Computed values of density of states near the Fermi level, mean nearest-neighbour distance and density across crystals of three elements

The table below lists the density of states near the Fermi level, mean nearest-neighbour distance and density of 10 crystals of three elements, calculated with PBE in Quantum ESPRESSO. Mean atomic masses are included for reference. They follow from the formula and are not outputs of the calculations.

| crystal | structure | mean atomic mass (u) | DOS within 0.2 eV of the Fermi level (states/eV per atom) | mean nearest-neighbour distance (Å) | density (g/cm³) |
|---|---|---|---|---|---|
| NbMoO5 | I4mm | 38 | 0.292 | 1.8762 | 3.5 |
| Si5Ge2C3 | R3m | 32 | 0.224 | 2.0015 | 3.9 |
| LaAl2Ge2 | P-3m1 | 68 | 0.367 | 2.6917 | 4.9 |
| HfTi3Si4 | Pm | 54 | 0.302 | 2.5129 | 5.8 |
| InB2Sb3 | P3m1 | 84 | 0.367 | 2.4011 | 5.9 |
| Al2Ni3Sb2 | Cm | 68 | 0.422 | 2.5018 | 6.9 |
| PdPtGe2 | Pmn2_1 | 112 | 0.278 | 2.5123 | 11.1 |
| CoCu2Pt | P2/m | 95 | 0.976 | 2.6047 | 12.3 |
| Al2Ni3Pt3 | Pmmm | 102 | 0.762 | 2.5827 | 12.8 |
| Ru6WMo | P-6m2 | 111 | 1.050 | 2.6973 | 12.9 |

At the two ends of the range in density of states near the Fermi level are Si5Ge2C3, with 0.224 states/eV per atom, and Ru6WMo, with 1.050 states/eV per atom. As a rule, the crystals whose density is higher are also those whose density of states near the Fermi level is higher. The tendency is not without exceptions. One departure from the trend concerns PdPtGe2 and LaAl2Ge2. With a density of 11.1 g/cm³, PdPtGe2 lies above LaAl2Ge2 at 4.9 g/cm³, but its density of states near the Fermi level, 0.278 states/eV per atom, is lower than that of LaAl2Ge2, 0.367 states/eV per atom.